Values of transverse speed of sound and elastic constant C13 were calculated for 12 crystals of space group R3m using MACE-MPA-0 in MACE and are tabulated here.

```
crystal,transverse speed of sound (km/s),C13 (GPa)
Ti2NbVN4,4.417,200
Zr4HfCN4,4.237,172
Ta2NbCo9,3.015,145
Zr4N3,3.211,113
TiVC,2.566,113
AlCoCu2,2.679,85
MnFeNiPt,2.284,65
Ga2In3AsN4,2.584,61
AlIn4As3P2,2.293,38
Al3In2Sb2As3,2.208,33
MgHgTeSe,1.574,23
Mg4CdTe5,1.697,23
```

Ranked by elastic constant C13, the crystals largely follow the same ranking in transverse speed of sound, but the match is not exact. Compare TiVC and AlCoCu2: the elastic constant C13 is 113 GPa for TiVC and 85 GPa for AlCoCu2, so TiVC has the higher elastic constant C13. Its transverse speed of sound is nevertheless lower, at 2.566 km/s against 2.679 km/s. Of the crystals listed, 4 contain nitrogen. Their mean transverse speed of sound is 3.612 km/s, while the others average 2.289 km/s.